**Computed electron affinity, ionisation energy and minimum direct gap for films that contain gallium**

This table covers 13 films that contain gallium. The electron affinity, ionisation energy and minimum direct gap shown for each were computed with HSE06@PBE, and the runs were done in GPAW. All calculations start from structures relaxed with PBE.

```
crystal          crystal structure                    film  electron affinity (eV)  ionisation energy (eV)  minimum direct gap (eV)
AlGa2SbAs2(100)              I-4m2                   8.4 Å                     3.7                    5.11                     1.40
GaAs(110)              zinc blende                  22.4 Å                     4.1                    5.24                     1.12
Al3Ga2Sb5(010)                  Cm                   4.4 Å                     3.6                    5.34                     1.93
AlGaSbP(11-20)                   –  8 Å, Sb at the surface                     3.6                    5.37                     1.74
GaAlAs2(11-20)                 R3m                  12.2 Å                     3.9                    5.49                     1.77
GaInTeSe(100)                   C2                   4.2 Å                     3.8                    5.69                     2.15
AlGaInAs3(010)                  Cm                   4.2 Å                     3.3                    5.72                     2.46
Ga2InN3(010)                    Cm                   5.0 Å                     4.4                    5.88                     1.62
CsGaS2(001)                   C2/c                  11.0 Å                     2.3                    6.00                     3.68
Ga3InN4(010)                    Cm                   5.0 Å                     4.4                    6.25                     1.83
GaAl3N4(010)                    Cm                   7.9 Å                     3.0                    6.57                     3.62
Ga3AlN4(010)                    Cm                   6.4 Å                     3.6                    6.76                     3.19
Ga2S3(010)                      Cc                   6.6 Å                     3.8                    6.82                     3.06
```

In general, crystals with a larger electron affinity have a smaller minimum direct gap, although the relation is only approximate. The trend does not hold for Ga3InN4(010) and AlGa2SbAs2(100). With 4.4 eV against 3.7 eV, Ga3InN4(010) has the larger electron affinity, and still its minimum direct gap, at 1.83 eV, is larger than that of AlGa2SbAs2(100), at 1.40 eV.